Calculations with LDA in SIESTA 5.4.2 give the net spin moments per atom of the 17 crystals of four elements collected in the table. The crystal structures had been relaxed beforehand with another method, r2SCAN. The mean atomic mass needs no calculation of this kind, since it follows from the formula alone.

```
crystal      structure  mean atomic mass (u)  net moment per atom (μB)
HfCoIrSi2         Cmme                    97                     0.042
Hf2CoNi3Si4       C222                    70                     0.062
CoNi2Ir3Si3       P3m1                    93                     0.079
Hf2ZnCuO6           R3                    58                     0.100
ZnCuSn2O6           R3                    46                     0.100
V2Co4Si3Ge        Amm2                    49                     0.103
Sr2CrGeO6        Fm-3m                    40                     0.200
Sr2HfCrO6        Fm-3m                    50                     0.200
CoNiCu4Ag2          Pm                    73                     0.245
TiNbV2O8          Cmmm                    31                     0.246
CoCu2SnSe4       I-42m                    78                     0.337
Ba2NbFeO6        Fm-3m                    52                     0.475
BaSrCo4O6         C2/m                    46                     0.550
BaSrMn2O6        P-3m1                    43                     0.586
Li3Fe3PdO8        R-3m                    28                     0.894
Fe3Ni7PdPt        Pmmm                    73                     1.133
MnCoIrGe         F-43m                    95                     1.244
```

No crystal in the table exceeds MnCoIrGe in net spin moment per atom, which reaches 1.244 μB there, and none falls below HfCoIrSi2, at 0.042 μB. There is no obvious connection here between mean atomic mass and net spin moment per atom. The 3 crystals that contain iron have a mean net spin moment per atom of 0.834 μB, the others one of 0.292 μB. Whether all of these crystals can be made is not something calculations of this sort can settle. Some of them exist only on paper.